Table of density of states near the Fermi level, density, volume per atom and formation energy for crystals that contain palladium

The density of states near the Fermi level, density, volume per atom and formation energy were calculated for 20 crystals that contain palladium. The method is PBE. The program is VASP.

| crystal | structure | DOS within 0.2 eV of the Fermi level (states/eV per atom) | density (g/cm³) | volume per atom (Å³) | formation energy (eV/atom) |
|---|---|---|---|---|---|
| CoPdRu2 | P4/mmm | 1.38 | 11.41 | 13.37 | 0.206 |
| Pd2Ir2SiGe | P3m1 | 0.53 | 12.72 | 15.18 | -0.321 |
| PdIrRe6 | P-6m2 | 0.50 | 19.87 | 14.79 | -0.145 |
| Fe3Pd2 | P4/mmm | 0.75 | 9.39 | 13.45 | -0.025 |
| NiPd5SiGe2 | Pm | 0.25 | 9.53 | 14.80 | -0.500 |
| SrZnPdSi2 | I-4m2 | 0.32 | 5.57 | 18.82 | -0.543 |
| Pd2Te2SeS | Pm | 0.42 | 7.32 | 21.89 | -0.271 |
| MnFe3Pd2Pt2 | P4mm | 0.69 | 12.09 | 14.17 | -0.161 |
| Fe3Pd3Pt2 | P-4m2 | 0.89 | 12.68 | 14.36 | -0.124 |
| TiPdGe | P4/nmm | 0.84 | 7.73 | 16.25 | -0.430 |
| Pd3Pt3Si2Ge | P-62m | 0.20 | 12.60 | 15.13 | -0.616 |
| CoPd5Si2Ge | Amm2 | 0.45 | 9.29 | 14.29 | -0.535 |
| CoPdGe2 | P2_1 | 0.51 | 8.81 | 14.64 | -0.199 |
| Mg2Ni3Pd3N2 | P4mm | 0.65 | 7.37 | 12.89 | -0.123 |
| Zn2Ni3Pd3N2 | P4mm | 0.61 | 8.71 | 12.48 | 0.012 |
| PdCu3N | Pm-3m | 0.11 | 8.78 | 11.77 | 0.111 |
| TaPd | P4/nmm | 0.55 | 14.28 | 16.71 | -0.359 |
| Ga2Pd3Sb2 | C2/m | 0.40 | 8.23 | 20.25 | -0.414 |
| Au3PdSn4 | P2/m | 0.34 | 10.59 | 22.97 | -0.270 |
| TiPdGe | P-62m | 0.50 | 7.92 | 15.86 | -0.679 |

Crystals with a larger volume per atom mostly have a lower formation energy. One exception is Au3PdSn4. It has a larger volume per atom than Pd3Pt3Si2Ge (22.97 Å³ against 15.13 Å³), but a higher formation energy (-0.270 eV/atom against -0.616 eV/atom).

Pd2Te2SeS and CoPd5Si2Ge are another exception. Pd2Te2SeS has the larger volume per atom (21.89 Å³ against 14.29 Å³), but its formation energy is higher: -0.271 eV/atom against -0.535 eV/atom. The 3 crystals that contain nitrogen have a mean volume per atom of 12.38 Å³. The others have a mean of 16.29 Å³.